Table of work function, mean nearest-neighbour distance and surface energy, films with (101) faces that contain tin

The table below lists the work function, mean nearest-neighbour distance and surface energy of 6 films with (101) faces that contain tin, calculated with PBEsol in the unnamed code.

| crystal | crystal structure | film | work function (eV) | mean nearest-neighbour distance (Å) | surface energy (J/m²) |
|---|---|---|---|---|---|
| CoCuSn4(101) | P4/mmm | 7.2 Å | 4.3 | 2.6462 | 0.68 |
| NiPdSn4(101) | P4/mmm | 3.7 Å | 4.2 | 2.6532 | 0.73 |
| Nb4Sn3(101) | I4/mmm | 10.6 Å | 3.8 | 2.7986 | 1.96 |
| NiIrSn4(101) | P4/mmm | 3.6 Å | 4.2 | 2.6609 | 0.87 |
| CoSn2(101) | I4/mcm | 10.2 Å | 4.4 | 2.5991 | 0.94 |
| TaSn2(101) | I4/mcm | 8.6 Å | 4.4 | 2.7699 | 1.25 |

On the whole, the mean nearest-neighbour distance is larger where the surface energy is higher, though the tendency is not strict. CoSn2(101) and NiPdSn4(101) run against this tendency. CoSn2(101) has the higher surface energy of the two (0.94 J/m² against 0.73 J/m²), yet its mean nearest-neighbour distance is smaller (2.5991 Å against 2.6532 Å). The highest surface energy in the table belongs to Nb4Sn3(101), at 1.96 J/m². The lowest belongs to CoCuSn4(101), at 0.68 J/m².